Using PW91 in VASP 6.6.1, we calculated the densities of states near the Fermi level of 15 crystals that contain selenium, and the results are listed below. Structure relaxation was done separately, with PBEsol, ahead of the calculations reported here. Unlike the other columns, the mean atomic mass comes straight from the formula rather than from the calculations. Not every crystal here is necessarily makeable, and these calculations cannot settle that. Some exist only on paper.

```
crystal      structure  DOS within 0.2 eV of the Fermi level (states/eV per atom)  mean atomic mass (u)
FeCuSe2          P-42m                                                      0.904                  69.3
FeCuSe2           R-3m                                                      0.795                  69.3
TeSe            P4/mmm                                                      0.607                 103.3
ScSe         rock salt                                                      0.596                  62.0
PtGe4Te3Se2         Cm                                                      0.586                 102.6
TaPbSe2          P-6m2                                                      0.406                 136.5
PtTeSe           P-3m1                                                      0.393                 133.9
CuGe4Te3Se2         Cm                                                      0.375                  89.5
TaAsSe4           Cmmm                                                      0.262                  95.3
TaBiSe4           Cmmm                                                      0.219                 117.6
RbGaSeO           Pmm2                                                      0.208                  62.5
CsGaSeO           Pmm2                                                      0.204                  74.4
ZrSnSe4          P-4m2                                                      0.197                  87.6
GaTlSeO           Pmm2                                                      0.194                  92.3
Al3GaSe4         I-42m                                                      0.087                  58.3
```

No clear pattern connects density of states near the Fermi level with mean atomic mass across the table.